The table below lists the gap between filled and empty levels and maximum atomic spin moment of 17 nitrogen-doped crystals, calculated with r2SCAN in VASP 6.6.1.

```
crystal    crystal structure                     defect  gap between filled and empty levels (eV)  max. spin moment of an atom (μB)
Lu2TaNbO8                 P2  N-doped, cell of 24 atoms                                      1.28                             0.483
KAuS                    Cmcm  N-doped, cell of 24 atoms                                      1.17                             0.515
CaSeO4                I4_1/a  N-doped, cell of 24 atoms                                      1.82                             0.588
KBe2BO3F2                R32  N-doped, cell of 36 atoms                                      2.46                             0.577
LiC                     Immm  N-doped, cell of 32 atoms                                      0.00                             0.136
TaNbO5                    Pm  N-doped, cell of 28 atoms                                      1.34                             0.568
SnO2                I4_1/amd  N-doped, cell of 30 atoms                                      2.11                             0.628
CsIO3                    R3m  N-doped, cell of 45 atoms                                      1.38                             0.590
ScInCu2O4              P-3m1  N-doped, cell of 32 atoms                                      0.00                             0.192
LiNbO3                   R3c  N-doped, cell of 40 atoms                                      1.17                             0.566
ScAlIn2O6              P-6m2  N-doped, cell of 30 atoms                                      2.33                             0.591
Rb2MoO4                 C2/m  N-doped, cell of 28 atoms                                      1.20                             0.548
Ga2O3                   C2/m  N-doped, cell of 30 atoms                                      2.16                             0.611
Zn2Sn3O8              P6_3mc  N-doped, cell of 26 atoms                                      1.13                             0.553
BaTiO3                   R3m  N-doped, cell of 35 atoms                                      1.26                             0.554
MgSc2GeO6             P2_1/c  N-doped, cell of 40 atoms                                      1.86                             0.568
MoO3                  P2_1/c  N-doped, cell of 32 atoms                                      0.81                             0.560
```

With 0.628 μB, the maximum atomic spin moment of N-doped SnO2 is the largest in the table. That of N-doped LiC, 0.136 μB, is the smallest. The gap between filled and empty levels and the maximum atomic spin moment tend to rise together: where the gap between filled and empty levels is larger, the maximum atomic spin moment is mostly larger too.

The comparison of N-doped Lu2TaNbO8 with N-doped MoO3 departs from the trend: the gap between filled and empty levels is 1.28 eV for N-doped Lu2TaNbO8 and 0.81 eV for N-doped MoO3, but the maximum atomic spin moment is 0.483 μB and 0.560 μB, so N-doped Lu2TaNbO8 has the smaller value. Another counterexample is given by N-doped KBe2BO3F2 and N-doped SnO2. With 2.46 eV, the gap between filled and empty levels of N-doped KBe2BO3F2 is larger than the 2.11 eV of N-doped SnO2, whereas the maximum atomic spin moment of N-doped KBe2BO3F2, 0.577 μB, is smaller than that of N-doped SnO2, 0.628 μB.